We calculated the band gap, volume per atom and lattice parameter c of 11 crystals with the rutile structure at the PBE level with ABINIT. The values are listed in the table below. The band gaps reported here, obtained with PBE, are likely to be somewhat smaller than the measured values.

| crystal | band gap (eV) | volume per atom (Å³) | c (Å) |
|---|---|---|---|
| CaI2 | 3.336 | 43.575 | 4.6887 |
| CaBr2 | 4.424 | 34.525 | 4.3941 |
| BaH2 | 2.011 | 25.251 | 4.3524 |
| CaCl2 | 5.306 | 29.143 | 4.1942 |
| IrSe2 | 0.000 | 21.208 | 3.9385 |
| IrS2 | 0.000 | 17.853 | 3.7167 |
| ZrO2 | 3.553 | 13.117 | 3.2684 |
| HfO2 | 3.913 | 12.743 | 3.2302 |
| OsO2 | 0.000 | 10.829 | 3.2018 |
| IrO2 | 0.000 | 10.836 | 3.1772 |
| RuO2 | 0.000 | 10.580 | 3.1136 |

As a rule, though not in every case, the lattice parameter c is larger for crystals whose volume per atom is larger. CaCl2 and BaH2 provide a counterexample. The volume per atom of CaCl2 is larger (29.143 Å³ against 25.251 Å³), but the lattice parameter c of CaCl2 is smaller (4.1942 Å against 4.3524 Å). Across the table, the lattice parameter c is largest for CaI2 (4.6887 Å) and smallest for RuO2 (3.1136 Å).